Table of density of states near the Fermi level and mean nearest-neighbour distance for crystals of space group Pmma

This table gives calculated density of states near the Fermi level and mean nearest-neighbour distance for 9 crystals of space group Pmma. The method is r2SCAN, and the program is VASP.

```
crystal  DOS within 0.2 eV of the Fermi level (states/eV per atom)  mean nearest-neighbour distance (Å)
TiPt                                                          0.86                               2.7420
CoW                                                           0.81                               2.5772
YInCo2                                                        0.68                               2.5967
HfNi2Si                                                       0.50                               2.4260
ZrPtSi2                                                       0.47                               2.5506
ZrTaN2                                                        0.40                               2.2419
ZrWN2                                                         0.28                               2.2198
NbWCN                                                         0.20                               2.1631
GeC                                                           0.19                               1.9226
```

The mean nearest-neighbour distance and the density of states near the Fermi level tend to rise together: a larger mean nearest-neighbour distance usually comes with a higher density of states near the Fermi level. Compare YInCo2 with CoW: a larger mean nearest-neighbour distance for YInCo2 (2.5967 Å against 2.5772 Å) comes with a lower density of states near the Fermi level (0.68 states/eV per atom against 0.81 states/eV per atom). The 3 crystals that contain nitrogen have a mean density of states near the Fermi level of 0.29 states/eV per atom, the others one of 0.58 states/eV per atom.